UPET 0.3.1 calculations with PET-OMat-S gave the surface energy and mean nearest-neighbour distance of the 13 films with (110) faces that contain nickel in the table.

| crystal | crystal structure | film | surface energy (J/m²) | mean nearest-neighbour distance (Å) |
|---|---|---|---|---|
| LuAlNiRe(110) | F-43m | 8.9 Å | 0.887 | 2.56 |
| NiRuGe2(110) | P4/mmm | 4.3 Å | 0.781 | 2.54 |
| Mn2NiPd(110) | P4/mmm | 4.1 Å | 1.573 | 2.51 |
| Mn2CoNi(110) | P4/mmm | 8.1 Å | 2.099 | 2.44 |
| TaAlNiRu(110) | P4mm | 6.3 Å | 1.914 | 2.54 |
| NiCu3(110) | Pmmm | 4.1 Å | 1.599 | 2.46 |
| Fe3NiB2(110) | Fmm2 | 3.6 Å | 2.431 | 1.97 |
| FeCoNi2(110) | Pmmm | 6.0 Å | 2.110 | 2.45 |
| Ni4Mo(110) | I4/m | 4.1 Å | 2.557 | 2.48 |
| Cd2Ni3Sn2(110) | C2/m | 7.7 Å | 0.998 | 2.55 |
| AlNi(110) | CsCl type | 4.0 Å | 1.604 | 2.48 |
| Al2NiCu(110) | P4/mmm | 4.1 Å | 1.278 | 2.48 |
| LuZnInNi(110) | F-43m | 4.6 Å | 0.910 | 2.62 |

No crystal in the table exceeds LuZnInNi(110) in mean nearest-neighbour distance (2.62 Å), and none falls below Fe3NiB2(110) (1.97 Å). On the whole, the surface energy is lower for crystals whose mean nearest-neighbour distance is larger. An exception: TaAlNiRu(110) has a larger mean nearest-neighbour distance than Al2NiCu(110) (2.54 Å against 2.48 Å), yet its surface energy is higher (1.914 J/m² against 1.278 J/m²). Ni4Mo(110) is another exception: its mean nearest-neighbour distance is larger than that of Mn2CoNi(110) (2.48 Å against 2.44 Å), yet its surface energy, 2.557 J/m², is higher than the 2.099 J/m² of Mn2CoNi(110). NiCu3(110) and Ni4Mo(110) have nearly the same mean nearest-neighbour distance (2.46 Å and 2.48 Å) but clearly different surface energies (1.599 J/m² and 2.557 J/m²).